Crystals of space group Imm2: band gap, volume per atom and density of states near the Fermi level

The table lists the band gap, volume per atom and density of states near the Fermi level of 12 crystals of space group Imm2, calculated with r2SCAN in GPAW 26.7.0.

```
crystal     band gap (eV)  volume per atom (Å³)  DOS within 0.2 eV of the Fermi level (states/eV per atom)
GePb5C4              0.00                 20.81                                                        0.1
Si2Ge2PbC            0.00                 19.91                                                        0.0
GeSn5C4              0.00                 18.02                                                        0.1
NiPdPtSi6            0.00                 15.09                                                        0.3
Si2GeSnC2            0.00                 14.84                                                        0.2
Pd3Rh5W              0.00                 14.40                                                        1.0
CoNiRuSi6            0.00                 13.49                                                        0.3
Si2C                 0.00                 12.98                                                        0.1
NiCuRu               0.00                 11.99                                                        1.4
Hf2Ta2NbC5           0.00                 11.67                                                        0.3
ZrTiNbN3             0.00                 10.79                                                        0.4
TiTaVC3              0.00                 10.14                                                        0.4
```

In general, the density of states near the Fermi level decreases as the volume per atom increases, though not in every case. The trend does not always hold. NiPdPtSi6 has a larger volume per atom than Si2C (15.09 Å³ against 12.98 Å³), yet its density of states near the Fermi level is higher: 0.3 states/eV per atom compared with 0.1 states/eV per atom. GePb5C4 has the largest volume per atom in the table (20.81 Å³), and TiTaVC3 has the smallest volume per atom (10.14 Å³).